# Volume per atom, formation energy and band gap for a set of crystals of space group I-42d

Listed here are the volume per atom, formation energy and band gap of 12 crystals of space group I-42d, as obtained from PBE calculations run in the unnamed plane-wave code. Mind that the mean atomic mass is not calculated here. It is fixed by the chemical formula.

```
crystal  mean atomic mass (u)  volume per atom (Å³)  formation energy (eV/atom)  band gap (eV)
ZnSiAs2                    61                 22.19                      -0.197           0.89
ZnGeAs2                    72                 23.47                      -0.164           0.00
Hf2GeN4                    69                 13.02                      -0.952           1.71
GaCuS2                     49                 19.17                      -0.589           0.65
GaInN2                     53                 13.75                      -0.133           0.32
CdSnAs2                    95                 29.41                      -0.135           0.00
MnCdTe2                   106                 33.94                      -0.275           0.38
ZrSi2N4                    29                 10.71                      -1.077           2.78
GaAgTe2                   108                 31.64                      -0.286           0.18
Si2GeN4                    26                 10.36                      -0.624           3.08
SiO2                       20                 15.55                      -2.786           5.73
BeSnP2                     47                 20.12                      -0.244           0.91
```

The mean band gap is 3.12 eV for the 4 crystals that contain silicon and 0.52 eV for all others. If one sorts the crystals by mean atomic mass, the band gap mostly moves the other way: a higher mean atomic mass tends to come with a smaller band gap. Compare Hf2GeN4 with GaCuS2. The mean atomic mass of Hf2GeN4 is higher (69 u against 49 u), while its band gap is larger (1.71 eV against 0.65 eV), contrary to the tendency.

As a rule, PBE yields band gaps below the measured values.